A table of crystals that contain tellurium with minimum direct gaps

Here are 17 crystals that contain tellurium. We calculated their minimum direct gaps with G0W0@PBE, using VASP 6.6.1. The structures weren't relaxed with the same method. That was done beforehand with LDA. The mean atomic mass is just the formula, worked out. No calculation needed.

```
crystal	mean atomic mass (u)	minimum direct gap (eV)
Cs2TeCl6 (Fm-3m)	67.35	4.19
Mg4Te3Se (P3m1)	69.87	3.35
LiAlTe2 (R-3m)	72.28	1.33
Ge2TeS (Cm)	76.23	0.49
Tl2TeCl6 (Fm-3m)	83.23	3.64
CaTe (rock salt)	83.84	3.91
Zn2TeSe (P3m1)	84.33	1.51
MgZnTe2 (R3m)	86.22	2.55
ZnCdTeSe (Pmm2)	96.09	1.44
ZnTe (wurtzite)	96.49	2.47
GeTe (R3m)	100.11	0.47
ZnCdTe2 (P-4m2)	108.25	1.91
YInAg2Te4 (I-4)	116.23	1.80
CdTe (zinc blende)	120.00	1.56
CdTe (wurtzite)	120.00	1.58
BaTe (rock salt)	132.47	2.88
PbTe (zinc blende)	167.40	1.51
```

The minimum direct gap doesn't tell you much about the mean atomic mass here. They aren't related in any clear way.